For 8 sheets that contain tellurium I computed layer spacing, interlayer binding energy and mean nearest-neighbour distance at the MACE-MPA-0+D3(BJ) level in MACE 0.3.16. The table gives the values.

```
crystal                            form  layer spacing (Å)  binding energy of the two layers (J/m²)  mean nearest-neighbour distance (Å)
Bi2Te2Se        turned 180°, Te over Bi            10.1838                                     0.43                                3.053
Ga2TeSe         turned 180°, Te over Ga             8.1397                                     0.34                                2.508
HgPbTe2            parallel, Te over Hg             8.0565                                     0.34                                2.900
MoTeSe             parallel, Te over Se             7.4097                                     0.33                                2.605
GaTe      turned 180°, Te over a hollow             7.9161                                     0.31                                2.556
BiSbTe3            parallel, Te over Te            11.2767                                     0.27                                3.049
Sb2Te2Se           parallel, Te over Se            10.8337                                     0.27                                2.948
Bi2Te3          turned 180°, Te over Te            11.3365                                     0.26                                3.093
```

I find the largest layer spacing for Bi2Te3 (11.3365 Å) and the smallest for MoTeSe (7.4097 Å). Sorting by layer spacing shows a tendency: the crystals with a larger layer spacing mostly have a larger mean nearest-neighbour distance. An exception is Ga2TeSe: its layer spacing (8.1397 Å) is larger than that of MoTeSe (7.4097 Å), yet its mean nearest-neighbour distance (2.508 Å) is smaller than that of MoTeSe (2.605 Å).